### Table of formation energy and density of states near the Fermi level for crystals of space group Cmmm

The table lists the formation energy and density of states near the Fermi level of 7 crystals of space group Cmmm, calculated with BLYP in SIESTA.

\begin{tabular}{lrr}
\hline
crystal & formation energy (eV/atom) & DOS within 0.2 eV of the Fermi level (states/eV per atom) \\
\hline
HfVO4 & -3.0422 & 0.44 \\
TiVO4 & -2.8654 & 0.52 \\
NbVO4 & -2.6784 & 0.61 \\
VRuO4 & -1.8453 & 0.71 \\
NbRe & -0.1609 & 0.64 \\
NbMo & -0.0846 & 0.67 \\
NbW & -0.0550 & 0.65 \\
\hline
\end{tabular}

- NbW tops the table in formation energy with -0.0550 eV/atom. HfVO4 sits at the bottom with -3.0422 eV/atom.
- Crystals with a higher density of states near the Fermi level mostly have a higher formation energy as well.
- The trend fails for VRuO4 against NbW: VRuO4 leads in density of states near the Fermi level (0.71 states/eV per atom against 0.65 states/eV per atom), but its formation energy is lower (-1.8453 eV/atom against -0.0550 eV/atom).
- Crystals that contain vanadium, 4 in all, average -2.6078 eV/atom in formation energy, against -0.1002 eV/atom for the remainder.